Table of net spin moment per atom and Fermi velocity for a set of crystals that contain oxygen

Calculations with WC in SIESTA have now been completed for 7 crystals that contain oxygen, and the table presents the resulting net spin moment per atom and Fermi velocity.

\begin{tabular}{lrr}
\hline
crystal & net moment per atom (μB) & mean Fermi velocity (×10⁵ m/s) \\
\hline
CdCuO2 (R3m) & 0.00 & 2.052 \\
NiCuO2 (R-3m) & 0.24 & 2.176 \\
NiAgO2 (R-3m) & 0.21 & 2.440 \\
NiAuO2 (R-3m) & 0.22 & 2.804 \\
CaCoO2 (P4/mmm) & 0.50 & 2.865 \\
NiO (rock salt) & 0.78 & 3.388 \\
SrFeO2 (P4/mmm) & 0.78 & 3.393 \\
\hline
\end{tabular}

On the whole, Fermi velocity and net spin moment per atom move in the same direction across the table, although individual crystals depart from this. The comparison of NiAgO2 with NiCuO2 runs against this tendency. Although the Fermi velocity of NiAgO2 is higher, at 2.440 ×10⁵ m/s compared with 2.176 ×10⁵ m/s, its net spin moment per atom of 0.21 μB is smaller than the 0.24 μB of NiCuO2. For the series NiCuO2 2.176 ×10⁵ m/s, NiAgO2 2.440 ×10⁵ m/s, NiAuO2 2.804 ×10⁵ m/s, which changes one element down a group, the Fermi velocity grows at each step without interruption. At the upper end of the range, SrFeO2 reaches a Fermi velocity of 3.393 ×10⁵ m/s. At the lower end stands CdCuO2, with 2.052 ×10⁵ m/s.